Germanium vacancies: outward shift of the neighbours and maximum shift of a host atom

The outward shift of the neighbours and maximum shift of a host atom shown here for 14 germanium vacancies are calculated values. UPET 0.3.1 was used, with PET-OMat-S as the method.

| crystal | crystal structure | defect | mean outward shift of neighbours (Å) | max. shift of a host atom (Å) |
|---|---|---|---|---|
| Si5Ge6Sn | P3m1 | Ge vacancy (site 4 of 6), cell of 35 atoms | −0.627 | 2.081 |
| Si2Ge | I-4m2 | Ge vacancy, cell of 29 atoms | −0.406 | 0.483 |
| SiGe4 | C2/m | Ge vacancy (site 4 of 4), cell of 29 atoms | −0.317 | 0.355 |
| Hf2Ge | I4/mcm | Ge vacancy, −2% biaxial strain in the (001) plane, cell of 23 atoms | −0.037 | 0.046 |
| Si3Ge3SnC | R3m | Ge vacancy (site 3 of 3), cell of 31 atoms | −0.151 | 0.449 |
| Ge2SiN4 | Pm | Ge vacancy (site 4 of 4), cell of 27 atoms | 0.010 | 0.228 |
| Si2Ge3SnN8 | R3m | Ge vacancy, cell of 27 atoms | 0.150 | 0.220 |
| TiPdGe | P-62m | Ge vacancy (next to 6 Pd and 3 Ti), cell of 26 atoms | −0.201 | 0.378 |
| CoNi3Si3Ge | Pm | Ge vacancy, cell of 31 atoms | −0.023 | 0.113 |
| Ta4GeC3 | P-43m | Ge vacancy, cell of 63 atoms | −0.301 | 0.301 |
| Si4Ge5Sn | R3m | Ge vacancy (site 3 of 5), cell of 29 atoms | −0.535 | 2.169 |
| Si6Ge | R3m | Ge vacancy (site 1 of 2), cell of 41 atoms | −0.394 | 0.655 |
| SnGeSiC | P3m1 | Ge vacancy, cell of 35 atoms | −0.347 | 0.392 |
| Ge5Sn | P3m1 | Ge vacancy (site 5 of 5), cell of 23 atoms | −0.423 | 0.455 |

Of all crystals in the table, the Ge vacancy in Si5Ge6Sn has the smallest outward shift of the neighbours (−0.627 Å) and the Ge vacancy in Si2Ge3SnN8 the largest (0.150 Å). In general, the maximum shift of a host atom is smaller where the outward shift of the neighbours is larger. The Ge vacancy in Si3Ge3SnC and the Ge vacancy in SiGe4 go against this. Although the outward shift of the neighbours of the Ge vacancy in Si3Ge3SnC (−0.151 Å) is larger than that of the Ge vacancy in SiGe4 (−0.317 Å), a larger maximum shift of a host atom is obtained for the Ge vacancy in Si3Ge3SnC: 0.449 Å against 0.355 Å.